For 8 crystals that contain silver, the band gaps were calculated with LDA using GPAW. The results are collected in the following table. All calculations start from geometries relaxed with HSE06. The mean atomic mass is not a product of the calculations. It is fixed by the chemical formula.

| crystal | structure | mean atomic mass (u) | band gap (eV) |
|---|---|---|---|
| AlAgS2 | P3m1 | 49.74 | 1.6 |
| ScInAg2S4 | P222_1 | 62.97 | 1.1 |
| Zn4AlGaAg2Se8 | Amm2 | 75.36 | 0.7 |
| Zn2GaAgSe4 | I-42m | 78.03 | 0.5 |
| MgInAgSe3 | Cm | 80.65 | 0.0 |
| ZnCuAgSnSe4 | C2 | 83.92 | 0.0 |
| SrAgBiSe3 | P2_1/m | 106.90 | 0.6 |
| CdAg2SnTe3S | Cm | 107.71 | 0.0 |

In most cases, a crystal with a higher mean atomic mass has a smaller band gap. Comparing SrAgBiSe3 with MgInAgSe3 gives a counterexample. The mean atomic mass is higher for SrAgBiSe3 (106.90 u against 80.65 u), while the band gap is larger (0.6 eV against 0.0 eV). Averaged over the 3 crystals that contain sulfur, the band gap is 0.9 eV. For the others the average is 0.4 eV.

These results do not indicate whether every crystal listed can be prepared, and some are purely hypothetical.